**Current results on volume per atom, elastic constant C44 and Grüneisen parameter for crystals of space group P4/nmm**

In this round I calculated volume per atom, elastic constant C44 and Grüneisen parameter for 7 crystals of space group P4/nmm using UPET with PET-OMAD-S, and I list the values here.

```
crystal  volume per atom (Å³)  C44 (GPa)  Grüneisen parameter at 300 K
NaLiSe                   19.7       21.1                         1.427
RuWN                     11.4       67.5                         1.740
ZrAg                     19.4       72.9                         1.700
ZrSiO                    13.0       95.6                         2.155
CaAgTeF                  20.1       24.9                         2.124
KCdBi                    32.8        9.5                         1.470
SrBrF                    21.2       26.3                         1.639
```

ZrSiO comes out with the largest Grüneisen parameter in the table, 2.155, while the smallest Grüneisen parameter, 1.427, belongs to NaLiSe. I see a general tendency for a higher elastic constant C44 to go with a larger Grüneisen parameter. I note an exception in ZrAg compared with CaAgTeF: its elastic constant C44 is higher (72.9 GPa versus 24.9 GPa), while its Grüneisen parameter is smaller (1.700 versus 2.124).